Density and volume per atom for a set of crystals that contain tin

Below are calculated values of density and volume per atom for 12 crystals that contain tin. The calculations used MACE-MPA-0+D3(BJ) in MACE. Mean atomic masses are taken from the formulas.

```
crystal	mean atomic mass (u)	density (g/cm³)	volume per atom (Å³)
HfSi2SnO8 (I-4m2)	40	6.16	10.821
SiSn3O8 (Cmmm)	43	6.37	11.124
GeSn3O8 (Cm)	46	5.73	13.440
SnO2 (P4_2/nmc)	50	7.26	11.491
SrCaHfSnO6 (F-43m)	52	6.39	13.546
ZrSnS4 (P2/m)	56	4.17	22.447
BaZrHfSnO6 (Fmm2)	62	6.96	14.840
ZrHf2SnS8 (P2/m)	69	5.18	22.005
PtSnS4 (P3m1)	74	5.94	20.608
SnSeS (P-3m1)	77	5.29	24.041
SnBr4 (I4/mmm)	88	4.60	31.631
Zn2Sn2Sb3P (C2)	96	5.56	28.528
```

Crystals with a higher density mostly have a smaller volume per atom. The tendency has exceptions. BaZrHfSnO6 has a higher density than HfSi2SnO8, at 6.96 g/cm³ against 6.16 g/cm³. Yet its volume per atom is larger, at 14.840 Å³ against 10.821 Å³. The mean atomic mass of BaZrHfSnO6 is 62 u. For HfSi2SnO8 it is 40 u. This is why BaZrHfSnO6 is the denser of the two despite its larger volume per atom. Density is mean atomic mass divided by volume per atom. The density ranges from 4.17 g/cm³ for ZrSnS4 to 7.26 g/cm³ for SnO2.